Comparing mean nearest-neighbour distance, formation energy and lattice thermal conductivity at 300 K across crystals of space group Imm2

The table below gives the mean nearest-neighbour distance, formation energy and lattice thermal conductivity at 300 K for 6 crystals of space group Imm2. All numbers come from PET-OMat-S calculations run in UPET.

| crystal | mean nearest-neighbour distance (Å) | formation energy (eV/atom) | lattice thermal conductivity at 300 K (W/(m K)) |
|---|---|---|---|
| B3SbP2 | 2.0044 | −0.080 | 128.3 |
| BeHg2S3 | 2.2779 | −0.385 | 1.4 |
| Ga3SbP2 | 2.4304 | −0.286 | 24.6 |
| Al3Sb2P | 2.4937 | −0.275 | 29.5 |
| Ga2InAs3 | 2.5192 | −0.289 | 14.9 |
| Al2Ga3Sb5 | 2.6921 | −0.142 | 24.8 |

Among these crystals, the lattice thermal conductivity at 300 K is highest for B3SbP2, with 128.3 W/(m K). It is lowest for BeHg2S3, with 1.4 W/(m K). In most cases, a higher lattice thermal conductivity at 300 K goes with a higher formation energy. One exception can be seen when Al3Sb2P is compared with Al2Ga3Sb5. Al3Sb2P has the higher lattice thermal conductivity at 300 K, 29.5 W/(m K) against 24.8 W/(m K). But its formation energy is lower, −0.275 eV/atom against −0.142 eV/atom.